Calculated values (r2SCAN, VASP) of the surface energy, work function, mean nearest-neighbour distance and band gap are listed for 7 films that contain potassium.

| crystal | crystal structure | film | surface energy (J/m²) | work function (eV) | mean nearest-neighbour distance (Å) | band gap (eV) |
|---|---|---|---|---|---|---|
| KHg2(110) | Imma | 10.8 Å | 0.305 | 2.67 | 3.21 | 0.00 |
| KSnAs(10-10) | P6_3mc | 14.2 Å | 0.649 | 3.40 | 2.89 | 0.00 |
| K2Au3(100) | Immm | 7.3 Å | 0.460 | 3.18 | 2.96 | 0.00 |
| KNi2Se2(101) | I4/mmm | 3.7 Å | 0.348 | 4.39 | 2.46 | 0.00 |
| KCrS2(11-20) | R-3m | 3.6 Å | 0.431 | 3.46 | 2.52 | 0.00 |
| KNi2Sb2P2(100) | Immm | 12.6 Å | 0.840 | 3.84 | 2.42 | 0.00 |
| KLaNb2O6(100) | I-42m | 8.5 Å | 1.322 | 2.79 | 2.08 | 0.00 |

Surface energy and mean nearest-neighbour distance mostly run opposite: a higher surface energy usually means a smaller mean nearest-neighbour distance. This does not hold for KSnAs(10-10) and KNi2Se2(101). The surface energy of KSnAs(10-10), 0.649 J/m², exceeds the 0.348 J/m² of KNi2Se2(101), but the mean nearest-neighbour distance of KSnAs(10-10) is larger: 2.89 Å against 2.46 Å.